**Crystals of the Cu3Au type: computed mean nearest-neighbour distance and bulk modulus**

This entry collects mean nearest-neighbour distance and bulk modulus of 7 crystals of the Cu3Au type, each obtained with r2SCAN in the unnamed plane-wave code.

```
crystal  mean nearest-neighbour distance (Å)  bulk modulus (GPa)
TaRh3                                  2.732              286.45
VRh3                                   2.668              279.71
NbRh3                                  2.734              273.96
ZrRu3                                  2.782              241.19
GaPt3                                  2.763              240.41
CoAu3                                  2.850              152.75
Th3Sc                                  3.515               52.70
```

The mean nearest-neighbour distance of Th3Sc, 3.515 Å, is the largest mean nearest-neighbour distance listed, while that of VRh3, 2.668 Å, is the smallest mean nearest-neighbour distance. In general, the bulk modulus is lower where the mean nearest-neighbour distance is larger.

TaRh3 and VRh3 go against this tendency: TaRh3 has the larger mean nearest-neighbour distance (2.732 Å against 2.668 Å), yet its bulk modulus is higher (286.45 GPa against 279.71 GPa). The series VRh3 2.668 Å, NbRh3 2.734 Å, TaRh3 2.732 Å replaces one element by the next in its group, but the mean nearest-neighbour distance shows no steady direction.